With LDA in SIESTA 5.4.2, the mean nearest-neighbour distance, density and formation energy were calculated for 13 crystals that contain cobalt, and the table collects the results.

| crystal | structure | mean nearest-neighbour distance (Å) | density (g/cm³) | formation energy (eV/atom) |
|---|---|---|---|---|
| Li4Co3NiO8 | R-3m | 1.936 | 5.26 | -1.7984 |
| Co3S4 | Fd-3m | 2.117 | 5.36 | -0.7582 |
| Co2SeS | P3m1 | 2.142 | 6.08 | -0.2764 |
| Al3CoNiCu | Amm2 | 2.442 | 6.27 | -0.5473 |
| CoNiIrSi6 | Imm2 | 2.311 | 6.62 | -0.5367 |
| BaCo2AsP | I4mm | 2.407 | 6.89 | -0.8134 |
| V13Co3 | P4/mmm | 2.490 | 7.28 | -0.1359 |
| CoHgPd2O4 | C2/m | 1.921 | 9.07 | -0.7972 |
| Co4NiCu2Ru | P2/m | 2.446 | 10.14 | 0.1956 |
| CoNi2Pd | R3m | 2.434 | 10.45 | 0.1078 |
| TaAlCoCu | Pmm2 | 2.410 | 10.56 | -0.0800 |
| InCoAgPd3 | P3m1 | 2.615 | 11.27 | -0.0752 |
| Co4NiCu2Pt | P2/m | 2.444 | 11.63 | 0.1152 |

In the table, the highest formation energy belongs to Co4NiCu2Ru (0.1956 eV/atom) and the lowest formation energy to Li4Co3NiO8 (-1.7984 eV/atom). On the whole, the formation energy rises with the density, though not in every case. An exception is CoHgPd2O4: its density is higher than that of Co2SeS (9.07 g/cm³ against 6.08 g/cm³), yet its formation energy is lower (-0.7972 eV/atom against -0.2764 eV/atom). Li4Co3NiO8 and Co3S4 have nearly the same density, 5.26 g/cm³ and 5.36 g/cm³, but clearly different values of formation energy, -1.7984 eV/atom and -0.7582 eV/atom.